## Young's modulus, volume per atom and band gap computed for crystals that contain hydrogen

The table lists Young's modulus, volume per atom and band gap for 6 crystals that contain hydrogen, calculated with r2SCAN+D4 in the unnamed plane-wave code.

| crystal | structure | Young's modulus (GPa) | volume per atom (Å³) | band gap (eV) |
|---|---|---|---|---|
| H4NF | P6_3mc | 13.6 | 10.06 | 6.6 |
| NaH | rock salt | 50.9 | 13.66 | 4.4 |
| NaLiH2 | P4/mmm | 64.6 | 11.11 | 4.3 |
| Na3LiH4 | Pm-3m | 56.4 | 12.43 | 4.1 |
| NaLi3H4 | Pm-3m | 76.1 | 9.63 | 4.1 |
| LiH | rock salt | 96.2 | 7.92 | 3.6 |

Where the band gap is larger, the Young's modulus is usually lower. The trend breaks for NaLiH2 and Na3LiH4. Although the band gap of NaLiH2 is larger, at 4.3 eV against 4.1 eV, its Young's modulus of 64.6 GPa is higher than the 56.4 GPa of Na3LiH4. LiH has the highest Young's modulus in the table, 96.2 GPa, and H4NF the lowest, 13.6 GPa.